**Crystals of space group Pm that contain boron: maximum atomic spin moment, volume per atom, density of states near the Fermi level and degree of spin polarisation near the Fermi level**

The following values of the maximum atomic spin moment, volume per atom, density of states near the Fermi level and degree of spin polarisation near the Fermi level refer to 7 crystals of space group Pm that contain boron and were obtained from PBE calculations performed with VASP 6.6.1.

```
crystal    max. spin moment of an atom (μB)  volume per atom (Å³)  DOS within 0.2 eV of the Fermi level (states/eV per atom)  degree of spin polarisation (%)
NdCoNi2B4                             2.850                10.568                                                      0.786                               30
Fe3OsB4                               1.656                 8.595                                                      0.717                               58
MnFe3B4                               1.731                 8.059                                                      0.615                               66
Fe3NiB4                               0.986                 7.936                                                      0.578                               63
Fe3CoB4                               1.298                 7.915                                                      0.697                               71
FeCo2NiB4                             0.426                 7.830                                                      0.314                               28
FeCo3B4                               1.024                 7.791                                                      0.498                               47
```

The volume per atom ranges from 7.791 Å³ for FeCo3B4 to 10.568 Å³ for NdCoNi2B4. In general, a larger volume per atom goes together with a higher density of states near the Fermi level in this set, although the relation is not strict. The tendency does not hold for MnFe3B4 and Fe3CoB4. With a volume per atom of 8.059 Å³, MnFe3B4 exceeds Fe3CoB4 (7.915 Å³) in this respect, but its density of states near the Fermi level of 0.615 states/eV per atom is lower than that of Fe3CoB4, which is 0.697 states/eV per atom. Fe3NiB4 and FeCo2NiB4 have nearly the same volume per atom, 7.936 Å³ and 7.830 Å³, yet differ clearly in density of states near the Fermi level, with 0.578 states/eV per atom against 0.314 states/eV per atom.